Using VASP with PBE, we calculated the density and volume per atom of 8 crystals of space group P1, and the results are collected in the table. Only the formula is needed for the mean atomic mass, so it is not a result of the calculations.

| crystal | mean atomic mass (u) | density (g/cm³) | volume per atom (Å³) |
|---|---|---|---|
| Cu5Au8Ru7 | 130.0 | 14.3 | 15.1 |
| GdO | 86.6 | 7.3 | 19.7 |
| Sr3HfBi | 130.1 | 5.5 | 39.6 |
| CsAg2 | 116.2 | 5.2 | 37.0 |
| Zn2CdSe3 | 80.0 | 5.2 | 25.6 |
| ZnInP | 70.4 | 5.1 | 23.0 |
| Zn2Ga3Si3N8 | 33.5 | 5.0 | 11.2 |
| Be16H | 8.5 | 1.8 | 7.7 |

In general, a higher mean atomic mass goes with a larger volume per atom in this table. For Cu5Au8Ru7 (mean atomic mass 130.0 u, volume per atom 15.1 Å³) and Zn2CdSe3 (mean atomic mass 80.0 u, volume per atom 25.6 Å³), the tendency fails: the higher mean atomic mass belongs to Cu5Au8Ru7, yet its volume per atom is smaller. Among all entries, Sr3HfBi shows the largest volume per atom (39.6 Å³) and Be16H the smallest (7.7 Å³).